For 10 crystals of space group P-6m2 we now have maximum zone-centre phonon frequency without LO shift, minimum optical phonon frequency, mean nearest-neighbour distance and density, calculated at the PET-OMat-S level in UPET. They are all in the table.

```
crystal     max. phonon at Γ, no LO shift (cm⁻¹)  min. optical phonon at Γ (cm⁻¹)  mean nearest-neighbour distance (Å)  density (g/cm³)
Cr3In2Fe3                                 257.68                               95                                2.469              8.2
AlInCo2Cu2                                298.97                              -76                                2.435              7.9
InTlCo2Cu2                                208.73                              -46                                2.549             10.4
TiIr6SiGe5                                420.59                             -119                                2.511             12.8
Ti2AlAs3                                  280.02                               85                                2.618              5.3
Sc5GaN6                                   655.79                              123                                2.133              3.9
TaSiC2                                    710.30                             -218                                2.026              8.0
Sr2AgAuP2                                 231.49                               62                                2.793              6.3
Li6CS                                     561.25                              120                                2.155              1.4
YNbSN2                                    778.00                               61                                2.217              5.3
```

Minimum optical phonon frequency and density tend to move in opposite directions here: where the minimum optical phonon frequency is higher, the density is mostly lower. Not every pair follows it. For Cr3In2Fe3 the minimum optical phonon frequency is 95 cm⁻¹ and for YNbSN2 it is 61 cm⁻¹, but the density of Cr3In2Fe3 (8.2 g/cm³) is higher than that of YNbSN2 (5.3 g/cm³). Sc5GaN6 comes out with the highest minimum optical phonon frequency, 123 cm⁻¹. The lowest minimum optical phonon frequency belongs to TaSiC2, at -218 cm⁻¹. The table gives the phonon frequencies. Keep in mind that a negative number here is an imaginary frequency, which means the structure is unstable in this form.